### Computed Fermi velocity, density of states near the Fermi level, density and volume per atom of selected crystals of space group P4mm

Calculations with r2SCAN in VASP were carried out for 9 crystals of space group P4mm, and the resulting Fermi velocity, density of states near the Fermi level, density and volume per atom are collected below.

```
crystal   mean Fermi velocity (×10⁵ m/s)  DOS within 0.2 eV of the Fermi level (states/eV per atom)  density (g/cm³)  volume per atom (Å³)
TiAlCoNi                            2.75                                                      0.886             6.46                12.375
TiFeNiPt                            3.31                                                      0.753            10.92                13.595
Al2CuIr                             4.40                                                      0.384             9.40                13.675
NiPtSi2                             5.79                                                      0.235             9.85                13.068
AlCoCuW                             4.03                                                      0.500            10.93                12.656
CoRuSiGe                            2.86                                                      0.567             8.44                12.819
NiAgIr2                             3.17                                                      0.951            16.24                14.085
TiPtRuW                             3.59                                                      0.731            14.30                15.329
LuTaZnPt                            4.02                                                      0.634            14.06                18.200
```

For LuTaZnPt, a volume per atom of 18.200 Å³ is obtained, the largest in the table. The smallest, 12.375 Å³, is obtained for TiAlCoNi. A general tendency is seen: as the volume per atom becomes larger, the density mostly becomes higher too. One departure from this is found for Al2CuIr compared with AlCoCuW. The volume per atom is larger for Al2CuIr (13.675 Å³ against 12.656 Å³), but the density is lower (9.40 g/cm³ against 10.93 g/cm³). Density is obtained as the mean atomic mass divided by the volume per atom. With mass in u and volume in Å³, the result is multiplied by 1.6605 to give g/cm³. Among the 3 crystals that contain cobalt, the volume per atom averages 12.617 Å³, against 14.659 Å³ among the others.